Crystals of space group I4/mmm: maximum atomic spin moments

Calculated maximum atomic spin moments for 12 crystals of space group I4/mmm. Method LDA, program FLEUR MaX-R8.1. Geometry from a prior relaxation with PBE. The mean atomic mass needs no calculation and is given from the formula.

```json
[
  {"crystal": "Ni2CuO3", "mean atomic mass (u)": 38.15, "max. spin moment of an atom (μB)": 0.00},
  {"crystal": "Sr2RhO4", "mean atomic mass (u)": 48.88, "max. spin moment of an atom (μB)": 0.18},
  {"crystal": "Ni5Au3", "mean atomic mass (u)": 110.55, "max. spin moment of an atom (μB)": 0.52},
  {"crystal": "Ni3Pd", "mean atomic mass (u)": 70.62, "max. spin moment of an atom (μB)": 0.70},
  {"crystal": "KFe2As2", "mean atomic mass (u)": 60.13, "max. spin moment of an atom (μB)": 0.71},
  {"crystal": "VPd3", "mean atomic mass (u)": 92.55, "max. spin moment of an atom (μB)": 0.71},
  {"crystal": "Ni5Pd3", "mean atomic mass (u)": 76.59, "max. spin moment of an atom (μB)": 0.79},
  {"crystal": "TiAl2Co2", "mean atomic mass (u)": 43.94, "max. spin moment of an atom (μB)": 1.21},
  {"crystal": "VO", "mean atomic mass (u)": 33.47, "max. spin moment of an atom (μB)": 1.62},
  {"crystal": "CrN", "mean atomic mass (u)": 33.00, "max. spin moment of an atom (μB)": 1.92},
  {"crystal": "Fe3Pt2", "mean atomic mass (u)": 111.54, "max. spin moment of an atom (μB)": 2.70},
  {"crystal": "EuAl4", "mean atomic mass (u)": 51.98, "max. spin moment of an atom (μB)": 6.72}
]
```

Of all entries, EuAl4 has the largest maximum atomic spin moment and Ni2CuO3 the smallest (6.72 μB and 0.00 μB). No clear relation between maximum atomic spin moment and mean atomic mass in this table.